## Films that contain antimony: surface energy, mean nearest-neighbour distance and work function

Below are 13 films that contain antimony. Their surface energy, mean nearest-neighbour distance and work function were calculated with r2SCAN. The program was the unnamed code.

```
crystal          crystal structure    film  surface energy (J/m²)  mean nearest-neighbour distance (Å)  work function (eV)
GeSb2Te4(10-11)               R-3m  11.0 Å                  0.190                                2.855                 4.9
GeSnSb2Te5(010)                 Cm   9.3 Å                  0.209                                2.850                 4.7
GaInSb2(010)                    Cm  11.4 Å                  0.323                                2.887                 4.5
InAu3Sb2(110)               I4/mmm   8.4 Å                  0.413                                2.768                 4.4
AlIn2SbP2(100)                I4mm   5.6 Å                  0.560                                2.529                 4.4
Cu3SbSe4(100)                I-42m   8.4 Å                  0.606                                2.388                 5.1
Li2PtSb(110)                 F-43m  13.5 Å                  0.707                                2.644                 4.1
NiSb2(010)                    Pnnm   9.4 Å                  0.811                                2.498                 4.7
ThSbTe(100)                 P4/nmm   6.6 Å                  0.838                                3.143                 3.7
MnRhSb(110)           half-Heusler   6.4 Å                  1.244                                2.580                 4.4
Sc2Sb(101)                  P4/nmm  14.7 Å                  1.544                                2.911                 2.8
Hf2AlPt2Sb(110)              I-42d   4.4 Å                  1.835                                2.579                 4.1
Hf2InPt2Sb(110)              I-42d   8.9 Å                  1.854                                2.683                 4.3
```

As a rule, a larger work function goes with a lower surface energy in this table. Compare NiSb2(010) with InAu3Sb2(110). NiSb2(010) has a work function of 4.7 eV, InAu3Sb2(110) one of 4.4 eV. Still, NiSb2(010) has a higher surface energy, with 0.811 J/m² against 0.413 J/m². Cu3SbSe4(100) and GaInSb2(010) are another exception. Cu3SbSe4(100) has the larger work function, with 5.1 eV against 4.5 eV. Yet its surface energy of 0.606 J/m² is higher than that of GaInSb2(010), which is 0.323 J/m². Cu3SbSe4(100) has the largest work function, with 5.1 eV. Sc2Sb(101) has the smallest, with 2.8 eV.